The electron affinity, ionisation energy and band gap of films with (001) faces

We have now completed PBE calculations in CP2K 2026.2 for 11 films with (001) faces, and the table below gives the resulting electron affinity, ionisation energy and band gap for each of them. Structural relaxation had already been carried out with PBEsol before these values were calculated.

\begin{tabular}{lrrrrr}
\hline
crystal & crystal structure & film & electron affinity (eV) & ionisation energy (eV) & band gap (eV) \\
\hline
ZnP2(001) & P4\_32\_12 & 4.6 Å & 3.45 & 4.99 & 1.543 \\
YGaO3(001) & C2/m & 6.0 Å & 4.19 & 6.40 & 2.214 \\
PdPtSe4(001) & P2\_1/c & 8.9 Å & 4.44 & 4.77 & 0.330 \\
ScInO3(001) & C2/m & 13.1 Å & 3.67 & 6.48 & 2.813 \\
NbNO(001) & P2\_1/c & 5.1 Å & 5.07 & 6.76 & 1.689 \\
Zn2Sn2SO5(001) & – & 12 Å, S at the surface & 5.82 & 6.18 & 0.356 \\
LaTaO4(001) & P2\_1/c & 11.5 Å & 1.65 & 5.59 & 3.942 \\
Ag2CO3(001) & P2\_1/m & 14.8 Å & 5.37 & 6.23 & 0.856 \\
MgTi2O5(001) & Cmcm & 15.0 Å & 3.93 & 6.12 & 2.192 \\
CsReN2F2(001) & C2/c & 6.1 Å & 3.62 & 5.38 & 1.759 \\
Zr5Si5Se4O16(001) & – & 13 Å, Se at the surface & 4.19 & 4.62 & 0.430 \\
\hline
\end{tabular}

The largest electron affinity in the table belongs to Zn2Sn2SO5(001) (5.82 eV), and the smallest to LaTaO4(001) (1.65 eV). The table suggests that a larger electron affinity goes, more often than not, with a smaller band gap. This tendency does not hold everywhere. YGaO3(001) has a larger electron affinity than ZnP2(001) (4.19 eV against 3.45 eV), yet its band gap of 2.214 eV is larger than the 1.543 eV of ZnP2(001).